We ran PBEsol in VASP 6.6.1 on 8 gold-doped crystals that contain ruthenium. What came out is the density of states near the Fermi level, distance to the site's neighbours, substitution energy and change in volume per atom you see in the table.

```
crystal      crystal structure                                                             defect  DOS within 0.4 eV of the Fermi level (states/eV per atom)  mean distance to neighbours (Å)  substitution energy (eV)  change in volume (%)
AlRu                    P4/mmm  Au-doped, +3% biaxial strain in the (001) plane, cell of 32 atoms                                                      0.667                            2.823                      -0.4                 0.671
Ru                         fcc                                         Au-doped, cell of 27 atoms                                                      0.989                            2.726                       0.5                 0.893
Ti2Al2RhRu3             P4/mmm                                         Au-doped, cell of 32 atoms                                                      0.471                            2.861                       1.0                 1.009
NiRuSi4                 P4/mmm                                         Au-doped, cell of 24 atoms                                                      0.261                            2.536                       1.2                 2.053
Al4NiPtIrRu               Pmmm                                         Au-doped, cell of 32 atoms                                                      0.357                            2.813                       1.6                 0.694
Co2NiRuSi8              P4/mmm                                         Au-doped, cell of 24 atoms                                                      0.294                            2.533                       1.8                 4.297
Al2PtRu                Heusler                                         Au-doped, cell of 32 atoms                                                      0.379                            2.637                       2.0                 0.749
RuB2                      Pmmn                                         Au-doped, cell of 24 atoms                                                      0.354                            2.274                       4.3                 2.292
```

Put the density of states near the Fermi level next to the distance to the site's neighbours. Mostly, when one goes up, so does the other. Here's an exception. The density of states near the Fermi level of Au-doped Ru, 0.989 states/eV per atom, is higher than the 0.471 states/eV per atom of Au-doped Ti2Al2RhRu3. Even so, the distance to the site's neighbours of Au-doped Ru is smaller: 2.726 Å, where Au-doped Ti2Al2RhRu3 has 2.861 Å. For the density of states near the Fermi level, the two ends are Au-doped Ru at 0.989 states/eV per atom and Au-doped NiRuSi4 at 0.261 states/eV per atom.

The defect energies are for neutral defects. The reference is the pure elements, which the atoms are exchanged with.